The 15 films that contain aluminium in the table are listed with their band gap and ionisation energy. These were obtained from calculations with HSE06@PBE in GPAW. The crystal structures had been relaxed with PBE beforehand.

| crystal | crystal structure | film | band gap (eV) | ionisation energy (eV) |
|---|---|---|---|---|
| NaAlAsI(110) | Fmmm | 14.7 Å | 1.22 | 4.62 |
| GaAlSb2(11-20) | R3m | 6.6 Å | 0.57 | 5.03 |
| AlGa2Sb3(11-20) | P3m1 | 4.4 Å | 1.65 | 5.24 |
| AlIn2AsP2(11-20) | P3m1 | 8.3 Å | 2.01 | 5.70 |
| Al2Ga3SbN6(100) | – | 10 Å, Sb at the surface | 3.29 | 5.85 |
| Al4GaP5(100) | I-4 | 4.4 Å | 1.32 | 6.18 |
| GaAlP2(11-20) | R3m | 3.9 Å | 2.84 | 6.31 |
| Al5As2P3(100) | Imm2 | 4.0 Å | 2.91 | 6.35 |
| GaAl3N4(11-20) | P3m1 | 7.9 Å | 3.57 | 6.54 |
| AlN(10-10) | wurtzite | 13.5 Å | 3.93 | 6.56 |
| GaAlN2(010) | Cm | 6.3 Å | 3.45 | 6.75 |
| LiAlO2(11-20) | R-3m | 7.1 Å | 4.90 | 7.01 |
| AlGa2InO6(100) | – | 12 Å, In at the surface | 3.82 | 7.81 |
| AlGaO3(001) | C2/m | 11.2 Å | 3.12 | 8.37 |
| Al2O3(10-11) | R-3c | 7.9 Å | 5.50 | 8.73 |

The band gap ranges from 0.57 eV for GaAlSb2(11-20) to 5.50 eV for Al2O3(10-11). The ionisation energy and the band gap tend to rise together.

Compare AlGaO3(001) with AlN(10-10): the ionisation energy is 8.37 eV and 6.56 eV, so AlGaO3(001) has the higher ionisation energy. The band gap of AlGaO3(001) (3.12 eV) is nevertheless smaller than that of AlN(10-10) (3.93 eV). Likewise, Al4GaP5(100) has a higher ionisation energy than AlIn2AsP2(11-20) (6.18 eV vs. 5.70 eV) and nevertheless a smaller band gap (1.32 eV vs. 2.01 eV). Averaged over the 4 crystals that contain oxygen, the band gap is 4.33 eV. Averaged over the others, it is 2.43 eV.